Films that contain germanium: calculated mean nearest-neighbour distance and surface energy

For 10 films that contain germanium, the mean nearest-neighbour distance and surface energy were obtained from PET-MAD-S 1.6 calculations in UPET and are collected in the following table.

| crystal | crystal structure | film | mean nearest-neighbour distance (Å) | surface energy (J/m²) |
|---|---|---|---|---|
| LaScGe(100) | I4/mmm | 8.6 Å | 2.90 | 1.2 |
| GeSnC2(11-20) | R3m | 3.4 Å | 1.73 | 0.8 |
| WMoSi2Ge2(100) | C2/m | 4.0 Å | 2.52 | 1.6 |
| NaTlGeF6(110) | F-43m | 11.7 Å | 1.96 | 0.3 |
| HfGeO4(001) | P2/c | 9.9 Å | 1.90 | 1.2 |
| Hf3Ge2(100) | P4/mbm | 3.6 Å | 2.74 | 2.3 |
| ZrPtGe2(010) | Pmn2_1 | 6.2 Å | 2.59 | 1.2 |
| ZnGeN2(11-20) | R3m | 9.7 Å | 1.84 | 1.4 |
| TiVSi2Ge2(110) | F222 | 4.2 Å | 2.45 | 1.3 |
| NaAlGe(100) | P4/nmm | 10.5 Å | 2.72 | 0.6 |

Among the crystals considered, Hf3Ge2(100) has the highest surface energy, at 2.3 J/m², while the lowest surface energy, 0.3 J/m², is obtained for NaTlGeF6(110). For the crystals in the table, the mean nearest-neighbour distance gives no clear indication of the surface energy. Nearly the same mean nearest-neighbour distance is calculated for Hf3Ge2(100) (2.74 Å) and NaAlGe(100) (2.72 Å), while the values of the surface energy, 2.3 J/m² and 0.6 J/m², are clearly different.